The table lists the mean nearest-neighbour distance, density and formation energy of 9 crystals that contain platinum, calculated with PET-OMat-S in UPET.

```
crystal,structure,mean nearest-neighbour distance (Å),density (g/cm³),formation energy (eV/atom)
LaPt2B2C,I4/mmm,1.966,11.46,-0.6760
Pt4Si3Ge,Cm,2.443,12.39,-0.6094
ZrPt2Si3,Pmc2_1,2.481,9.53,-0.6654
Pt4SiGe3,R3,2.533,12.99,-0.3763
SrPtGe3,I4mm,2.677,7.86,-0.6270
PtRu2,P-62m,2.695,15.30,0.0547
MgPt,CsCl type,2.742,11.48,-0.8315
Pt4W,I4/m,2.749,20.62,-0.2974
PtBi4,P4/nbm,2.973,11.97,-0.1027
```

Crystals with a higher formation energy generally have a higher density as well. Take SrPtGe3 and MgPt. The formation energy of SrPtGe3 is higher, -0.6270 eV/atom against -0.8315 eV/atom, but its density, 7.86 g/cm³, is lower than that of MgPt, 11.48 g/cm³. The tendency is also broken by PtBi4 and Pt4SiGe3, since the higher formation energy belongs to PtBi4 (-0.1027 eV/atom, against -0.3763 eV/atom for Pt4SiGe3) while PtBi4 has the lower density (11.97 g/cm³, against 12.99 g/cm³). Of all entries, the highest formation energy belongs to PtRu2 (0.0547 eV/atom) and the lowest formation energy to MgPt (-0.8315 eV/atom).